Listed below are 10 crystals with the wurtzite structure together with their basal-plane lattice thermal conductivity at 300 K, elastic constant C44, lattice parameter c and elastic constant C13, as calculated with PET-OMAD-S in UPET 0.3.1.

```
crystal  basal-plane lattice thermal conductivity at 300 K (W/(m K))  C44 (GPa)   c (Å)  C13 (GPa)
ZnTe                                                           16.41       19.9  7.0609         26
MgTe                                                            8.03       10.2  7.4103         25
BeO                                                           347.87      121.8  4.3779         82
CdSe                                                            7.18       12.4  7.0263         37
MgSe                                                           11.71       10.3  6.7790         35
AlAs                                                           56.70       29.5  6.5868         36
AlP                                                            75.38       33.4  6.3415         44
CdTe                                                            4.84       11.6  7.5316         28
SiC                                                           506.79      155.6  5.0499         39
GaAs                                                           27.73       30.4  6.5859         28
```

In this set, no crystal exceeds BeO in elastic constant C13 (82 GPa), and none falls below MgTe (25 GPa). There is a general tendency for the elastic constant C13 to be lower where the lattice parameter c is larger.

One exception is CdSe: its lattice parameter c of 7.0263 Å is larger than that of GaAs (6.5859 Å), but its elastic constant C13, 37 GPa, is higher than the 28 GPa of GaAs. A useful split is between the 3 crystals that contain tellurium and the others. The mean elastic constant C13 is 26 GPa for the former and 43 GPa for the latter.